This table collects 8 point defects in crystals that contain cobalt together with their maximum shift of a host atom and outward shift of the neighbours. The values come from calculations with PBEsol, run in VASP.

```
crystal     crystal structure                                                               defect  max. shift of a host atom (Å)  mean outward shift of neighbours (Å)
CoSbS                   P2_13                                         Co vacancy, cell of 23 atoms                            0.1                                 0.017
Hf2CoAuSn2                R3m                           Hf vacancy (4-fold site), cell of 23 atoms                            0.1                                -0.001
CoNiSi4                P4/mmm  Co vacancy, −1% biaxial strain in the (001) plane, cell of 23 atoms                            0.2                                -0.027
SrCo2As2               I4/mmm                                         Co vacancy, cell of 24 atoms                            0.2                                -0.199
VCoNiSi3                  R3m          Co-on-Si antisite (next to 3 Co and 1 Ni), cell of 24 atoms                            0.2                                 0.036
NaCoO2                   R-3m                                         Co vacancy, cell of 27 atoms                            0.2                                 0.214
Al2CoNi3                 P4mm                           Ni vacancy (site 2 of 3), cell of 23 atoms                            0.2                                -0.132
Sr2CoReO6                I4/m                                         Sr vacancy, cell of 29 atoms                            0.3                                 0.031
```

If you compare the maximum shift of a host atom with the outward shift of the neighbours, no clear pattern shows up in this table. Of all the crystals in the table, the Co vacancy in NaCoO2 has the largest outward shift of the neighbours, 0.214 Å, and the Co vacancy in SrCo2As2 has the smallest, -0.199 Å.